Using the unnamed code, we computed the minimum direct gap, volume per atom, density and formation energy of 10 crystals that contain calcium at the PBEsol level. The results are listed in the table.

| crystal | minimum direct gap (eV) | volume per atom (Å³) | density (g/cm³) | formation energy (eV/atom) |
|---|---|---|---|---|
| Ca2ZrTiO6 (I4/m) | 2.91 | 11.998 | 4.36 | -3.2670 |
| Ca3SnSe4 (Pmmm) | 1.35 | 25.807 | 4.46 | -1.6263 |
| Ca2SnO4 (Pbam) | 2.89 | 12.911 | 4.83 | -2.5810 |
| Ca2ZrHfO6 (Fm-3m) | 3.46 | 13.639 | 5.43 | -3.2181 |
| CaTiO3 (Amm2) | 2.86 | 11.512 | 3.92 | -3.1943 |
| CaNiO2 (Cmcm) | 0.51 | 12.208 | 4.45 | -1.8956 |
| CaZrS3 (Pnma) | 0.42 | 20.933 | 3.61 | -1.8207 |
| CaPtO3 (Cmcm) | 1.33 | 11.283 | 8.33 | -1.6801 |
| Sr2CaMoO6 (I4/m) | 2.42 | 13.532 | 5.00 | -2.7583 |
| SrCaTi2O6 (Fm-3m) | 1.87 | 11.563 | 4.59 | -3.2186 |

For the majority of entries, a crystal whose formation energy is higher than that of another has a smaller minimum direct gap. This trend is not without exceptions. Ca2SnO4 has a higher formation energy than SrCaTi2O6 (-2.5810 eV/atom against -3.2186 eV/atom), yet its minimum direct gap is larger (2.89 eV against 1.87 eV). The largest minimum direct gap in the table belongs to Ca2ZrHfO6 (3.46 eV) and the smallest minimum direct gap to CaZrS3 (0.42 eV). The formation energy of Ca2ZrHfO6 (-3.2181 eV/atom) is close to that of SrCaTi2O6 (-3.2186 eV/atom), while the minimum direct gap of Ca2ZrHfO6 (3.46 eV) departs clearly from that of SrCaTi2O6 (1.87 eV).